Computed elastic constant C33, elastic constant C11 and electron mean free path at 300 K in crystals that contain tantalum

For this exercise I calculated the elastic constant C33, elastic constant C11 and electron mean free path at 300 K of 11 crystals that contain tantalum with PBEsol, running the unnamed code, and collected the results in the table below.

| crystal | C33 (GPa) | C11 (GPa) | electron mean free path at 300 K (nm) |
|---|---|---|---|
| TaNbC (P3m1) | 483.78 | 464.50 | 14.81 |
| TaCuW2 (P4mm) | 359.44 | 384.58 | 12.78 |
| TiTaN (P3m1) | 461.27 | 453.60 | 12.22 |
| TaVMoP3 (P-6) | 440.99 | 314.09 | 8.15 |
| TiTaCN (P3m1) | 611.99 | 588.68 | 7.91 |
| TiTaAlMo (P4mm) | 235.10 | 276.84 | 7.74 |
| TaAl3Rh2 (P4mm) | 208.01 | 242.48 | 6.65 |
| TiTaN2 (P-6m2) | 657.38 | 616.31 | 5.89 |
| HfTaNb2C4 (I-4m2) | 712.03 | 703.51 | 4.86 |
| TiTa2N (P4/nmm) | 332.70 | 321.55 | 4.50 |
| TaMoC2 (P-3m1) | 680.37 | 542.91 | 2.62 |

In this table, elastic constant C33 and electron mean free path at 300 K are not related in any clear way. The electron mean free path at 300 K ranges from 2.62 nm for TaMoC2 up to 14.81 nm for TaNbC.